## Maximum atomic spin moments computed for a set of crystals that contain manganese

This table collects calculated maximum atomic spin moments for 11 crystals that contain manganese, obtained with PBE in Quantum ESPRESSO. The structures were not relaxed with the method used here but with PBEsol. The mean atomic mass follows from the chemical formula alone.

```
crystal           mean atomic mass (u)  max. spin moment of an atom (μB)
MnTe (NiAs type)                    91                               3.8
MnSb (NiAs type)                    88                               2.9
MnFe4W (P6_3mc)                     77                               2.7
TaMnFe4 (P-6m2)                     77                               3.1
MnCdSeS (R3m)                       70                               4.2
MnFeNi6 (Fm-3m)                     58                               3.1
MnFeNi6 (P4/mmm)                    58                               3.2
NaMnAs (P4/nmm)                     51                               3.3
MnInO3 (Cm)                         44                               2.9
MnO (P4_2/mmc)                      35                               2.8
MnSeO4 (Cmcm)                       33                               4.0
```

The largest maximum atomic spin moment in the table belongs to MnCdSeS, at 4.2 μB, and the smallest to MnFe4W, at 2.7 μB. Within this table, the mean atomic mass cannot be read from the maximum atomic spin moment.